# Sheets that contain sulfur: minimum direct gap, effective electron mass and effective hole mass

The table below lists the minimum direct gap, effective electron mass and effective hole mass of 10 sheets that contain sulfur, all calculated with PBE+D3(BJ) in GPAW 26.7.0.

```
crystal              form  minimum direct gap (eV)  electron mass (mₑ)  hole mass (mₑ)
Ga2InSe2S    single layer                    2.047               0.198            2.57
MoS2         single layer                    1.766               0.482            0.58
Cu2WS4       single layer                    1.930               1.379            0.57
AlInS3       single layer                    2.059               0.454            0.51
PtSnSeS3     single layer                    1.594               0.491            0.49
Sn2SeS3          3 layers                    0.964               0.374            0.49
HfPtSe3S         4 layers                    0.832               0.442            0.45
GeSn2Se4S2   single layer                    0.385               0.339            0.38
ZrHf2TiS8    single layer                    0.633               0.524            0.23
Zr2Hf2Se3S5  single layer                    0.698               0.370            0.20
```

Sorting by minimum direct gap tells little about the effective electron mass here, as the two do not appear to be related.